**Calculated density, lattice parameter a and Fermi velocity for crystals of space group P3m1 that contain rhodium**

This data set lists the density, lattice parameter a and Fermi velocity of 10 crystals of space group P3m1 that contain rhodium, all calculated with PBEsol in GPAW.

\begin{tabular}{lrrr}
\hline
crystal & density (g/cm³) & a (Å) & mean Fermi velocity (×10⁵ m/s) \\
\hline
Ni2AgRh & 10.5 & 2.651 & 2.1 \\
Ni2RhMo & 10.4 & 2.667 & 2.6 \\
CoRh & 10.9 & 2.611 & 3.0 \\
CuRh & 10.8 & 2.641 & 3.4 \\
NiRhRu2 & 11.8 & 2.671 & 3.4 \\
Cu2AgRh & 10.4 & 2.678 & 3.8 \\
RhIr2Mo & 17.1 & 2.732 & 4.5 \\
AlRh & 7.5 & 2.813 & 4.5 \\
AgRhIr2 & 17.0 & 2.722 & 4.6 \\
AlCuRh & 8.0 & 2.758 & 5.5 \\
\hline
\end{tabular}

The lattice parameter a ranges from 2.611 Å for CoRh to 2.813 Å for AlRh. There is a tendency, with some exceptions, for the lattice parameter a to be larger in crystals where the Fermi velocity is higher. CoRh and Ni2AgRh go against this tendency. The Fermi velocity of CoRh (3.0 ×10⁵ m/s) is higher than that of Ni2AgRh (2.1 ×10⁵ m/s), yet its lattice parameter a (2.611 Å) is smaller than the lattice parameter a of Ni2AgRh (2.651 Å). CuRh and Ni2RhMo also go against the tendency. Of the two, CuRh has the higher Fermi velocity (3.4 ×10⁵ m/s versus 2.6 ×10⁵ m/s), and still its lattice parameter a is smaller, with 2.641 Å for CuRh against 2.667 Å for Ni2RhMo.